### Maximum gap near the Fermi level and maximum atomic spin moment for a set of point defects in crystals that contain oxygen

The table below lists the maximum gap near the Fermi level and maximum atomic spin moment of 9 point defects in crystals that contain oxygen, calculated with WC in FLEUR. All geometries come from an earlier relaxation with r2SCAN.

\begin{tabular}{lrrrr}
\hline
crystal & crystal structure & defect & max. gap near the Fermi level (eV) & max. spin moment of an atom (μB) \\
\hline
LaAlO3 & R-3c & 25\% Ru & 1.808 & 0.64 \\
SnO2 & rutile & 25\% Na & 1.087 & 0.62 \\
SiO2 & P4\_2/mnm & Re-doped, cell of 48 atoms & 2.251 & 0.57 \\
TiSi3O8 & P2/m & 12.5\% N & 0.237 & 0.55 \\
MgO & rock salt & far pair of N dopants, cell of 32 atoms & 3.869 & 0.55 \\
Zr2HfTiO8 & C222 & 12.5\% N & 1.605 & 0.54 \\
YAlO3 & R32 & 16.7\% N & 2.660 & 0.53 \\
Sr2ZrTiO6 & I4/m & 16.7\% N & 1.467 & 0.50 \\
Na3ClO & Pm-3m & Se-doped, cell of 40 atoms & 2.221 & 0.19 \\
\hline
\end{tabular}

Maximum gap near the Fermi level and maximum atomic spin moment do not appear to be related in any clear way here. The largest maximum atomic spin moment in the table belongs to LaAlO3 with 25% Ru (0.64 μB), the smallest to Se-doped Na3ClO (0.19 μB).